### Effective electron mass, volume per atom, minimum direct gap and density of crystals that contain zinc

We calculated the effective electron mass, volume per atom, minimum direct gap and density of 14 crystals that contain zinc at the LAK level with VASP. The values are listed in the table below.

| crystal | electron mass (mₑ) | volume per atom (Å³) | minimum direct gap (eV) | density (g/cm³) |
|---|---|---|---|---|
| Zn2Hg2SeS3 (P3m1) | 0.11 | 24.672 | 0.746 | 5.95 |
| CsZnAs (P-6m2) | 0.10 | 32.198 | 0.815 | 4.70 |
| Zn2SeO (P-4m2) | 0.15 | 17.140 | 1.125 | 5.47 |
| Zn2TeSe (R3m) | 0.14 | 26.968 | 1.166 | 5.19 |
| CsZnP (P-6m2) | 0.24 | 29.467 | 1.169 | 4.31 |
| ZnSiN2 (P3m1) | 0.27 | 10.744 | 1.381 | 4.69 |
| Zn2TeSe (P-4m2) | 0.13 | 26.921 | 1.687 | 5.20 |
| Zn5TeSeS3 (Imm2) | 0.18 | 22.772 | 1.834 | 4.59 |
| MgZnTe2 (R3m) | 0.15 | 32.400 | 1.937 | 4.42 |
| MgZnO2 (R3m) | 0.29 | 12.107 | 2.363 | 4.17 |
| MgZnSe2 (P3m1) | 0.18 | 25.187 | 2.543 | 4.08 |
| K2ZnH4 (I4/mmm) | 0.40 | 14.446 | 3.307 | 2.42 |
| CaZnO2 (R-3m) | 0.33 | 11.966 | 3.743 | 4.77 |
| Mg3Ti2ZnSi2O12 (P1) | 3.76 | 11.158 | 4.008 | 3.59 |

Across the table, the volume per atom is largest for MgZnTe2 (32.400 Å³) and smallest for ZnSiN2 (10.744 Å³). As a rule, though not in every case, the volume per atom is smaller for crystals whose effective electron mass is larger. The trend does not hold for CsZnP and Zn2Hg2SeS3. The effective electron mass is larger for CsZnP (0.24 mₑ) than for Zn2Hg2SeS3 (0.11 mₑ), but the volume per atom of CsZnP, 29.467 Å³, is larger than the 24.672 Å³ of Zn2Hg2SeS3. Another such case involves K2ZnH4 and ZnSiN2. Here K2ZnH4 has the larger effective electron mass (0.40 mₑ versus 0.27 mₑ), whereas its volume per atom (14.446 Å³) is larger than that of ZnSiN2 (10.744 Å³).